PBE calculations in VASP give the net spin moment per atom and lattice parameter b shown below for 11 crystals of space group Cmmm that contain fluorine.

\begin{tabular}{lrr}
\hline
crystal & net moment per atom (μB) & b (Å) \\
\hline
MgCoF4 & 0.50 & 6.682 \\
LiFeF4 & 0.83 & 6.888 \\
MnNiF4 & 0.50 & 6.830 \\
MgNiF4 & 0.33 & 6.672 \\
MgMnF4 & 0.83 & 6.848 \\
MgCuF4 & 0.17 & 6.654 \\
MnZnF4 & 0.83 & 6.919 \\
MgCrF4 & 0.67 & 6.754 \\
FeCoF4 & 0.22 & 6.774 \\
VBiN2F2 & 0.18 & 7.540 \\
CoPdF4 & 0.21 & 7.032 \\
\hline
\end{tabular}

Similar lattice parameter b, different net spin moment per atom: MnNiF4 has 6.830 Å and 0.50 μB, MgMnF4 has 6.848 Å and 0.83 μB. The lattice parameter b and the net spin moment per atom show no clear relation in this table. For the 3 entries that contain manganese, the mean net spin moment per atom comes to 0.72 μB, compared with 0.39 μB for the rest.